We calculate the band gaps of 6 crystals of three elements with LDA (VWN)+SOC in FLEUR, and the table below gives the results. All structures have already been relaxed with PBE+D3(BJ), and we use them as they are. We add the mean atomic mass from the formula. It is not a result of the calculations.

| crystal | structure | band gap (eV) | mean atomic mass (u) |
|---|---|---|---|
| BiBrO | P4/nmm | 1.9 | 101.6 |
| HfSnS4 | P-3m1 | 0.7 | 70.9 |
| ZrSnS4 | P-3m1 | 0.6 | 56.4 |
| BiIO | P4/nmm | 1.2 | 117.3 |
| BiClO | P4/nmm | 2.4 | 86.8 |
| ZrPt3Se8 | P2/m | 0.0 | 109.0 |

The band gap does not follow the mean atomic mass in any clear way in this set.